Here are the bulk modulus, shear modulus and density I got for 17 crystals of space group Amm2. All values were calculated in MACE 0.3.16 with MACE-MPA-0.

| crystal | bulk modulus (GPa) | shear modulus (GPa) | density (g/cm³) |
|---|---|---|---|
| TaW2CN2 | 393.72 | 163 | 15.81 |
| Fe3Ni2IrB6 | 257.04 | 107 | 9.02 |
| VMnB2 | 231.69 | 173 | 6.17 |
| FeCoP | 197.88 | 90 | 7.46 |
| Zr3Ru2WSi3 | 190.81 | 90 | 8.43 |
| Mn2Fe3Ni3Pt4 | 171.66 | 85 | 12.75 |
| Mn3Al2Re | 170.30 | 93 | 8.91 |
| PdRu3Si4 | 167.76 | 74 | 8.03 |
| ScNbPt2 | 153.67 | 32 | 12.47 |
| Hf4ZnCdO10 | 134.60 | 49 | 7.63 |
| Ti3Al2Ni2Cu3 | 129.95 | 56 | 6.08 |
| La2Al4Ag3Pd3 | 84.12 | 39 | 7.24 |
| MgZnCd2S2O2 | 71.37 | 20 | 4.33 |
| MgZnCd2S4 | 49.74 | 16 | 3.65 |
| Mg4TeS3 | 47.70 | 14 | 2.57 |
| Li6SbAs | 33.90 | 28 | 2.75 |
| Ca4Mg7Zn | 31.20 | 18 | 2.01 |

There was a general tendency for a higher density to go with a higher bulk modulus. ScNbPt2 and VMnB2 did not fit this. The density of ScNbPt2 was higher (12.47 g/cm³ against 6.17 g/cm³), but its bulk modulus was lower, 153.67 GPa against 231.69 GPa. In terms of density, TaW2CN2 was at the top with 15.81 g/cm³ and Ca4Mg7Zn at the bottom with 2.01 g/cm³. Averaged over the 4 crystals that contain magnesium, the density was 3.14 g/cm³. For the others the mean was 8.67 g/cm³.